Data set of mean nearest-neighbour distance and density for crystals that contain scandium

For 13 crystals that contain scandium, the table reports the mean nearest-neighbour distance and density. These are calculated values: UPET was used with PET-OMat-S throughout. The mean atomic mass depends only on the formula and is listed for reference, not as a calculated result.

```
crystal,structure,mean nearest-neighbour distance (Å),density (g/cm³),mean atomic mass (u)
ScGe2SbTe5,Cm,2.82,5.595,106
CsLuScAsC,Pmm2,2.63,4.676,88
Sc3Ga2N5,C2/m,2.14,5.227,34
Sc2GeS4,I-4m2,2.56,3.299,42
ScVH2,Pmmm,1.84,3.919,24
Sc2AlIn3N6,P31m,2.04,5.189,45
ScHfSb,P4/nmm,2.97,8.255,115
YSc2AlN4,P1,2.12,4.554,33
Sc3Al2N5,R-3m,2.15,4.175,26
Sc3GaN4,Pm,2.08,4.124,33
YScO3,cubic perovskite,2.18,4.655,36
YSc3Al2N6,Pmm2,2.15,4.478,30
SrSc2TiO6,R32,1.98,4.097,32
```

Crystals with a higher mean atomic mass mostly have a larger mean nearest-neighbour distance as well, though not in every case. Not every pair follows the trend. Sc2AlIn3N6, whose mean atomic mass is higher than that of Sc3Al2N5 (45 u versus 26 u), has a mean nearest-neighbour distance of 2.04 Å, which is smaller than the 2.15 Å found for Sc3Al2N5.